### Calculated lattice thermal conductivity at 300 K and maximum zone-centre phonon frequency without LO shift of crystals that contain oxygen

For 17 crystals that contain oxygen, the lattice thermal conductivity at 300 K and maximum zone-centre phonon frequency without LO shift were calculated with PBEsol using VASP, and the results are collected in the table below.

| crystal | structure | lattice thermal conductivity at 300 K (W/(m K)) | max. phonon at Γ, no LO shift (cm⁻¹) |
|---|---|---|---|
| ZnO2 | Pa-3 | 11.92 | 870 |
| AlAuO2 | P6_3/mmc | 38.75 | 774 |
| TiSnO4 | I4_1md | 6.53 | 755 |
| HfSn3O8 | Cmmm | 25.33 | 753 |
| Hf3TiO8 | P-43m | 4.14 | 734 |
| YCuO2 | P6_3/mmc | 17.02 | 730 |
| CaAs2O6 | P-31m | 15.00 | 729 |
| Ba2ZnTeO6 | Fm-3m | 3.87 | 678 |
| Mg3Zn2O5 | R-3m | 9.47 | 647 |
| Li8SnO6 | R-3 | 5.00 | 633 |
| MgZnO2 | P6_3mc | 35.76 | 632 |
| MgRh2O4 | spinel | 45.55 | 608 |
| Mg2CdO3 | I4/mmm | 5.80 | 556 |
| NaScO2 | R-3m | 11.48 | 528 |
| MgO | rock salt | 56.42 | 393 |
| CaO | rock salt | 26.20 | 276 |
| ZnO | rock salt | 9.61 | 236 |

In this table, the lattice thermal conductivity at 300 K and the maximum zone-centre phonon frequency without LO shift show no clear relationship. The mean lattice thermal conductivity at 300 K is 30.60 W/(m K) among the 5 crystals that contain magnesium and 14.57 W/(m K) among the rest.